This table collects 15 crystals of three elements together with their transverse speed of sound, formation energy and Young's modulus. The values come from calculations with PBEsol, run in VASP 6.6.1.

<table>
<tr><th>crystal</th><th>structure</th><th>transverse speed of sound (km/s)</th><th>formation energy (eV/atom)</th><th>Young's modulus (GPa)</th></tr>
<tr><td>Na3SbSe4</td><td>I-43m</td><td>1.15</td><td>-0.704</td><td>15.31</td></tr>
<tr><td>In4Sb3N</td><td>P-4m2</td><td>1.62</td><td>0.154</td><td>43.39</td></tr>
<tr><td>ZnCdO2</td><td>R3m</td><td>1.96</td><td>-1.201</td><td>67.52</td></tr>
<tr><td>PdPtTe4</td><td>P2_1/c</td><td>1.72</td><td>-0.312</td><td>76.82</td></tr>
<tr><td>YAuPb</td><td>half-Heusler</td><td>1.88</td><td>-0.738</td><td>98.80</td></tr>
<tr><td>YPtAs</td><td>half-Heusler</td><td>2.01</td><td>-1.139</td><td>101.84</td></tr>
<tr><td>Sc3GaN4</td><td>P-43m</td><td>3.38</td><td>-1.380</td><td>124.48</td></tr>
<tr><td>Sr3ZnO4</td><td>Pm-3m</td><td>3.38</td><td>-2.294</td><td>150.89</td></tr>
<tr><td>Al4PN3</td><td>R3m</td><td>4.66</td><td>-1.030</td><td>172.45</td></tr>
<tr><td>WSi3C4</td><td>P-43m</td><td>4.15</td><td>0.254</td><td>260.04</td></tr>
<tr><td>Ti2PtSi2</td><td>P4/mbm</td><td>3.64</td><td>-0.968</td><td>265.34</td></tr>
<tr><td>FeNiPt2</td><td>Pmmm</td><td>2.56</td><td>-0.176</td><td>273.98</td></tr>
<tr><td>HfTaSi</td><td>Ima2</td><td>3.12</td><td>-0.693</td><td>303.57</td></tr>
<tr><td>TiCo6Mo</td><td>P-6m2</td><td>3.85</td><td>-0.210</td><td>355.87</td></tr>
<tr><td>Fe3SnC</td><td>Pm-3m</td><td>4.11</td><td>-0.074</td><td>386.29</td></tr>
</table>

The highest Young's modulus belongs to Fe3SnC (386.29 GPa), and the lowest to Na3SbSe4 (15.31 GPa). Crystals with a higher Young's modulus mostly have a higher transverse speed of sound as well. HfTaSi and Al4PN3 go against this. With 303.57 GPa, HfTaSi has the higher Young's modulus (for Al4PN3 it is 172.45 GPa), but the transverse speed of sound of HfTaSi, 3.12 km/s, is lower than that of Al4PN3, 4.66 km/s. FeNiPt2 and Sc3GaN4 are another exception: FeNiPt2 has the higher Young's modulus (273.98 GPa against 124.48 GPa), yet its transverse speed of sound is lower than that of Sc3GaN4 (2.56 km/s against 3.38 km/s).